Computed formation energy, mean nearest-neighbour distance and density for a set of crystals of space group C2/m

In this example, 8 crystals of space group C2/m are compared. Their formation energy, mean nearest-neighbour distance and density were calculated with r2SCAN, using VASP.

| crystal | formation energy (eV/atom) | mean nearest-neighbour distance (Å) | density (g/cm³) |
|---|---|---|---|
| NbO2 | −2.80 | 1.93 | 5.1 |
| TiRu3O8 | −1.70 | 1.94 | 6.3 |
| Ti2NbVN4 | −1.58 | 2.07 | 6.4 |
| Ti2VCrC4 | −0.61 | 2.09 | 5.5 |
| Hf3N4 | −1.99 | 2.14 | 10.8 |
| La5YTa2O14 | −3.69 | 2.15 | 7.0 |
| TaWC2 | −0.23 | 2.17 | 14.9 |
| Ba2PbBiO6 | −2.00 | 2.29 | 8.0 |

In general, the mean nearest-neighbour distance tends to be larger where the density is higher. This is a tendency, not a strict rule. Not all crystals follow the trend, as TiRu3O8 and Ti2VCrC4 show. The density is higher for TiRu3O8 (6.3 g/cm³ versus 5.5 g/cm³), but the mean nearest-neighbour distance of TiRu3O8, 1.94 Å, is smaller than that of Ti2VCrC4, 2.09 Å. The density ranges from 5.1 g/cm³ for NbO2 to 14.9 g/cm³ for TaWC2. The 3 crystals that contain titanium have a mean density of 6.1 g/cm³. For the others, a mean of 9.2 g/cm³ is found.